# Crystals that contain bismuth: volume per atom and band gap

Below are MS2 results for 8 crystals that contain bismuth. The calculations were run in GPAW 26.7.0 and give the volume per atom and band gap of each crystal.

| crystal | structure | volume per atom (Å³) | band gap (eV) |
|---|---|---|---|
| NaBeBi | P6_3/mmc | 24.40 | 0.97 |
| CsK2Bi | Heusler | 42.63 | 0.70 |
| CuBiNF | P3m1 | 16.52 | 0.47 |
| Li3Bi | P6_3/mmc | 20.71 | 0.38 |
| InBi | P4/nmm | 29.08 | 0.00 |
| Ag2AuBi2 | Cmce | 22.55 | 0.00 |
| InBi | zinc blende | 37.55 | 0.00 |
| YBi | rock salt | 30.81 | 0.00 |

Within this set, the volume per atom does not follow the band gap in any evident way. The volume per atom of CsK2Bi is the largest in this set, at 42.63 Å³. At the other end, CuBiNF has a volume per atom of 16.52 Å³.